**Crystals of space group P4/nmm and their volume per atom, density and formation energy**

We calculated the volume per atom, density and formation energy of 17 crystals of space group P4/nmm with PET-MAD-S 1.6 in UPET. The results are collected in the table below.

| crystal | volume per atom (Å³) | density (g/cm³) | formation energy (eV/atom) |
|---|---|---|---|
| CuW | 14.11 | 14.56 | 0.3098 |
| ZrCuSiP | 15.22 | 5.83 | -0.7936 |
| PdIrGe | 15.71 | 13.08 | -0.2818 |
| YN | 15.80 | 5.41 | -1.4942 |
| ZrVSi | 16.36 | 5.76 | -0.8107 |
| SrSnN2 | 16.61 | 5.86 | -0.4599 |
| TaNb | 18.21 | 12.49 | -0.0018 |
| CaBrF | 20.24 | 3.80 | -3.3853 |
| SrAgSeF | 20.32 | 6.00 | -2.2845 |
| ThCu2Sn2 | 20.76 | 9.54 | -0.3625 |
| ZrCuPb2 | 21.75 | 10.86 | -0.0973 |
| YPd2Sb2 | 22.12 | 8.19 | -0.7671 |
| SrAgSeCl | 24.49 | 5.25 | -1.6549 |
| LaCuSb2 | 24.95 | 7.42 | -0.8239 |
| NaZnBi | 25.65 | 6.42 | -0.2942 |
| BaCdSbF | 25.85 | 6.27 | -2.0437 |
| SrAgSeBr | 26.20 | 5.61 | -1.4651 |

As a rule of thumb for this table, the higher the density, the higher the formation energy. Not every pair of crystals follows it. Compare SrAgSeF and SrAgSeBr. SrAgSeF has the higher density, 6.00 g/cm³ against 5.61 g/cm³. Its formation energy, however, is lower: -2.2845 eV/atom against -1.4651 eV/atom. Consider the series SrAgSeF -2.2845 eV/atom, SrAgSeCl -1.6549 eV/atom, SrAgSeBr -1.4651 eV/atom. One element is replaced by the next one down the same group, and each time the formation energy increases.